# Calculated net spin moments per atom for crystals that contain vanadium

Using GPAW with r2SCAN, we computed the net spin moments per atom of 10 crystals that contain vanadium. The table summarizes the results. All crystal structures used here come from an earlier relaxation with PBE+D3(BJ). Mean atomic masses come from the chemical formulas, not from the calculations.

| crystal | net moment per atom (μB) | mean atomic mass (u) |
|---|---|---|
| VWTe2Se2 (P3m1) | 0.16 | 107.99 |
| HfVS4 (P-3m1) | 0.17 | 59.61 |
| VMoSeS3 (P3m1) | 0.15 | 53.67 |
| VSn2Se4S2 (C2/m) | 0.14 | 74.26 |
| Zr2VSnSe8 (P-3m1) | 0.09 | 81.99 |
| VInTe4 (P2/m) | 0.23 | 112.69 |
| TiVS4 (P-3m1) | 0.16 | 37.84 |
| Ti2VSnSe8 (P-3m1) | 0.09 | 74.76 |
| VSeS (P6_3mc) | 0.31 | 53.99 |
| Hf2VSnSe8 (P-3m1) | 0.09 | 96.53 |

In this table, mean atomic mass and net spin moment per atom show no clear relation. The mean atomic mass of VMoSeS3 is 53.67 u and that of VSeS is 53.99 u, nearly equal, but the net spin moments per atom differ clearly, 0.15 μB versus 0.31 μB.